### Crystals of space group P6_3mc that contain carbon: elastic constant C33, lattice parameter a and elastic constant C13

Here we compare 9 crystals of space group P6_3mc that contain carbon by their elastic constant C33, lattice parameter a and elastic constant C13. All values come from calculations with PBE in GPAW.

| crystal | C33 (GPa) | a (Å) | C13 (GPa) |
|---|---|---|---|
| Ge3C | 205.34 | 3.657 | 44.64 |
| SiPbC2 | 326.11 | 3.416 | 52.34 |
| GeSiC2 | 474.53 | 3.182 | 53.82 |
| TaGaC2 | 258.96 | 3.439 | 85.53 |
| NbGaC2 | 253.38 | 3.434 | 85.64 |
| NbAlC2 | 252.18 | 3.405 | 100.91 |
| TiSiC2 | 258.01 | 3.242 | 119.69 |
| WSiC2 | 455.38 | 3.112 | 122.54 |
| MoSiC2 | 422.83 | 3.116 | 124.18 |

When we move to crystals whose elastic constant C13 is higher, the lattice parameter a mostly becomes smaller. The tendency does not hold for TaGaC2 and SiPbC2. Although TaGaC2 has a higher elastic constant C13 (85.53 GPa against 52.34 GPa), its lattice parameter a is larger than that of SiPbC2 (3.439 Å against 3.416 Å). Another exception comes from NbGaC2 and GeSiC2. The elastic constant C13 of NbGaC2 is higher (85.64 GPa versus 53.82 GPa), yet NbGaC2 has a larger lattice parameter a than GeSiC2, with 3.434 Å compared with 3.182 Å. Crystals that contain silicon, 5 in this table, reach a mean lattice parameter a of 3.214 Å, while the others average 3.484 Å.